# Work function and density of states near the Fermi level for a set of films that contain titanium

Given: the work function and density of states near the Fermi level of 9 films that contain titanium, as calculated with MS2 in GPAW. Structures: relaxed with PBEsol before the calculations reported here.

| crystal | crystal structure | film | work function (eV) | DOS within 0.2 eV of the Fermi level (states/eV per atom) |
|---|---|---|---|---|
| TiSiGe(100) | Fdd2 | 7.3 Å | 4.0 | 0.719 |
| Ti2SnO3(11-20) | – | 8 Å, Sn at the surface | 3.8 | 0.473 |
| TiTaSi2(11-20) | P-6m2 | 4.4 Å | 3.5 | 0.812 |
| TiSi2(001) | Fddd | 8.5 Å | 3.7 | 0.717 |
| HfTiGe2(010) | Amm2 | 7.6 Å | 3.9 | 0.719 |
| TiO(11-20) | – | 8 Å, Ti at the surface | 4.0 | 0.691 |
| TiGe2(100) | Fddd | 3.7 Å | 4.0 | 0.568 |
| TiMo(010) | Cmmm | 13.9 Å | 4.8 | 1.109 |
| TiZn3(111) | Cu3Au type | 11.1 Å | 3.9 | 0.742 |

In this table, work function and density of states near the Fermi level show no clear relation.